## Computed values of band gap and elastic constant C11 for crystals of two elements

Calculated values of band gap and elastic constant C11 are given below for 10 crystals of two elements. All were obtained with vdW-DF-cx using SIESTA 5.4.2.

| crystal | structure | band gap (eV) | C11 (GPa) |
|---|---|---|---|
| PtSe2 | CdI2 type | 0.00 | 170.05 |
| Fe3Pt | Cu3Au type | 0.00 | 190.85 |
| VFe | CsCl type | 0.00 | 305.98 |
| Sb2Te3 | R-3m | 0.00 | 86.38 |
| ScGa3 | Cu3Au type | 0.00 | 140.38 |
| HfSe2 | CdI2 type | 0.30 | 124.62 |
| Hf3N4 | Fd-3m | 0.81 | 333.89 |
| Si3N4 | Fd-3m | 3.25 | 500.77 |
| ZrO2 | fluorite | 3.26 | 547.18 |
| HfO2 | P4_2/nmc | 4.59 | 404.58 |

The elastic constant C11 is mostly higher where the band gap is larger. Against this trend, the elastic constant C11 of HfSe2 (124.62 GPa) is lower than that of Fe3Pt (190.85 GPa), even though the band gap of HfSe2 (0.30 eV) is larger than that of Fe3Pt (0.00 eV).